Crystals of space group R3m: volume per atom, elastic constant C13 and Debye temperature

The volume per atom, elastic constant C13 and Debye temperature listed here for 15 crystals of space group R3m are calculated values. We obtained them with PET-OMat-S in UPET.

<table>
<tr><th>crystal</th><th>volume per atom (Å³)</th><th>C13 (GPa)</th><th>elastic Debye temperature (K)</th></tr>
<tr><td>Cs2MoBr3Cl3</td><td>35.67</td><td>5.0</td><td>106</td></tr>
<tr><td>Ga4InBi5</td><td>35.15</td><td>19.9</td><td>158</td></tr>
<tr><td>LiInTe2</td><td>34.03</td><td>10.8</td><td>89</td></tr>
<tr><td>Al6InSb7</td><td>31.06</td><td>24.1</td><td>257</td></tr>
<tr><td>Mg2Zn5Te6S</td><td>29.51</td><td>23.7</td><td>207</td></tr>
<tr><td>SrTiNi2Bi2</td><td>23.07</td><td>38.8</td><td>236</td></tr>
<tr><td>InBSbP</td><td>22.29</td><td>33.3</td><td>334</td></tr>
<tr><td>Ti2Al2Cu</td><td>15.91</td><td>61.9</td><td>308</td></tr>
<tr><td>Al5CoNi</td><td>14.09</td><td>81.3</td><td>391</td></tr>
<tr><td>B4SbAsP2</td><td>13.91</td><td>42.5</td><td>679</td></tr>
<tr><td>Y3AlInN5</td><td>13.11</td><td>83.9</td><td>487</td></tr>
<tr><td>HfVN2</td><td>12.89</td><td>100.1</td><td>425</td></tr>
<tr><td>ZrHfAl4C5</td><td>12.02</td><td>80.2</td><td>698</td></tr>
<tr><td>Fe2CoNi2</td><td>11.14</td><td>82.1</td><td>397</td></tr>
<tr><td>B2PN</td><td>8.80</td><td>87.0</td><td>1226</td></tr>
</table>

B2PN has the highest Debye temperature in the table, at 1226 K. The lowest Debye temperature belongs to LiInTe2, at 89 K. As a rule, the volume per atom is smaller where the Debye temperature is higher. This is a tendency, not a strict law. B4SbAsP2 and Fe2CoNi2 are an example where the tendency fails: the Debye temperature of B4SbAsP2 is higher (679 K against 397 K), and still its volume per atom, 13.91 Å³, is larger than the 11.14 Å³ found for Fe2CoNi2. The mean Debye temperature is 746 K among the 3 crystals that contain phosphorus and 313 K among the others.